## Shear modulus and maximum zone-centre phonon frequency without LO shift of crystals that contain neodymium: calculated values

For 12 crystals that contain neodymium, the shear modulus and maximum zone-centre phonon frequency without LO shift were computed with PET-OMat-S in UPET, and the results appear in the table. The column of mean atomic masses derived from the formulas, not from the calculations.

| crystal | structure | shear modulus (GPa) | max. phonon at Γ, no LO shift (cm⁻¹) | mean atomic mass (u) |
|---|---|---|---|---|
| LaNdBi2 | R-3m | 23 | 128 | 175 |
| LiNd2AgBi4 | P-4m2 | 25 | 312 | 155 |
| NdSn2Pb | P4/mmm | 13 | 119 | 147 |
| Nd2Zn3Tl3 | Pmmm | 22 | 123 | 137 |
| NdMo6Te8 | R-3 | 31 | 276 | 116 |
| LaNdCrGa6 | F-43m | 29 | 231 | 84 |
| Li2NdSm | Heusler | 9 | 301 | 77 |
| Nd2Fe3Ru3Si4 | P2/m | 75 | 428 | 73 |
| NdFeAgSi3 | P-6m2 | 31 | 407 | 65 |
| NdFeS3 | cubic perovskite | 21 | 348 | 59 |
| NdCoB2 | Pmn2_1 | 47 | 1031 | 56 |
| LaNdH6 | R-3m | 31 | 1107 | 36 |

Where the mean atomic mass was higher, the maximum zone-centre phonon frequency without LO shift was usually lower. Not every pair followed this tendency. LiNd2AgBi4 had the higher mean atomic mass (155 u against 84 u for LaNdCrGa6), yet its maximum zone-centre phonon frequency without LO shift was higher: 312 cm⁻¹ against 231 cm⁻¹. No crystal in the table exceeded the maximum zone-centre phonon frequency without LO shift of LaNdH6, which came to 1107 cm⁻¹, and none fell below the 119 cm⁻¹ of NdSn2Pb.